# Density, lattice parameter a and band gap of crystals of space group P3m1 that contain phosphorus

With r2SCAN in GPAW, the density, lattice parameter a and band gap were calculated for 13 crystals of space group P3m1 that contain phosphorus. The table collects the results. The column for mean atomic mass comes straight from the formula of each crystal, not from the calculations.

| crystal | density (g/cm³) | mean atomic mass (u) | a (Å) | band gap (eV) |
|---|---|---|---|---|
| In4Sb2AsP | 5.44 | 101 | 4.4222 | 0.00 |
| In2SbP | 5.25 | 96 | 4.3869 | 0.00 |
| Ta2NbP3 | 7.68 | 91 | 3.4774 | 0.00 |
| In6As5P | 5.43 | 91 | 4.2892 | 0.22 |
| AlIn2SbP2 | 4.55 | 73 | 4.2101 | 0.00 |
| Ga6As5P | 5.07 | 69 | 3.9926 | 1.11 |
| Ga2InP3 | 4.33 | 58 | 3.9698 | 1.38 |
| Al6As5P | 3.48 | 47 | 3.9951 | 1.76 |
| Al3In3P2N4 | 4.66 | 45 | 3.5771 | 0.00 |
| MgGeP2 | 2.92 | 40 | 3.9611 | 0.00 |
| GaAlP2 | 3.20 | 40 | 3.8656 | 1.84 |
| Al2InBP4 | 3.21 | 38 | 3.7774 | 0.38 |
| Al2PN | 2.73 | 25 | 3.4691 | 0.00 |

- At the top end of the lattice parameter a range stands In4Sb2AsP with 4.4222 Å. The bottom end is Al2PN with 3.4691 Å.
- A larger lattice parameter a usually goes with a higher mean atomic mass in this table, with some exceptions.
- One exception is Al6As5P: its lattice parameter a is larger than that of Ta2NbP3 (3.9951 Å against 3.4774 Å), yet its mean atomic mass is lower, at 47 u against 91 u.
- Down the group, the lattice parameter a changes direction along the way: Al6As5P 3.9951 Å, Ga6As5P 3.9926 Å, In6As5P 4.2892 Å.